The table lists the effective electron mass and mean nearest-neighbour distance of 15 crystals of space group C2/m that contain sulfur. All values were calculated with PBE in GPAW. These results do not establish that all of the crystals can be made. Some exist only on paper.

```
crystal     electron mass (mₑ)  mean nearest-neighbour distance (Å)
InCdS2Br                   0.2                                2.652
CsLiAu2S2                  0.4                                2.566
NaLi2Bi3S6                 0.3                                2.773
TlAu3S2                    0.3                                2.481
NaPS3                      1.7                                2.210
AgPS3                      1.4                                2.164
BiSbTe2S                   0.2                                2.883
Ca4CSI2                    0.5                                2.768
TlBiSeS                    0.1                                2.982
NaAu3S2                    0.4                                2.444
KAu3S2                     0.4                                2.501
AlGaS3                     0.2                                2.330
RbAu3S2                    0.4                                2.525
Na2LiBi3S6                 0.3                                2.838
LiPS3                      1.7                                2.148
```

Crystals with a larger mean nearest-neighbour distance mostly have a smaller effective electron mass. This is a tendency, not a strict rule. One exception is Ca4CSI2 compared with AlGaS3: Ca4CSI2 has the larger mean nearest-neighbour distance of the two (2.768 Å against 2.330 Å), yet its effective electron mass is larger (0.5 mₑ against 0.2 mₑ). Of all entries, the mean nearest-neighbour distance of TlBiSeS is largest (2.982 Å). That of LiPS3 is smallest (2.148 Å).